Here are 7 films that contain silicon. For each one the table gives the ionisation energy and band gap. These are calculated values, from PBE runs in the unnamed code.

| crystal | crystal structure | film | ionisation energy (eV) | band gap (eV) |
|---|---|---|---|---|
| NbSiC2(11-20) | P3m1 | 4.8 Å | 4.7 | 0.4 |
| Si5Sn(11-20) | P3m1 | 8.0 Å, H-capped | 4.7 | 1.2 |
| Si2Sn(11-20) | P3m1 | 8.3 Å, H-capped | 4.7 | 1.2 |
| Si3Sn(11-20) | R3m | 12.2 Å, H-capped | 4.5 | 0.9 |
| SiO2(110) | C222_1 | 13.2 Å | 6.5 | 1.6 |
| Si2GeSn(11-20) | P3m1 | 6.2 Å, H-capped | 5.1 | 2.0 |
| SiGe(10-10) | R-3m | 4.6 Å, H-capped | 5.1 | 2.0 |

On the whole, a crystal with a larger band gap also has a higher ionisation energy. This is a tendency, not a law. Compare Si2GeSn(11-20) and SiO2(110). Si2GeSn(11-20) has the larger band gap, 2.0 eV against 1.6 eV. But its ionisation energy, 5.1 eV, is lower than the 6.5 eV of SiO2(110).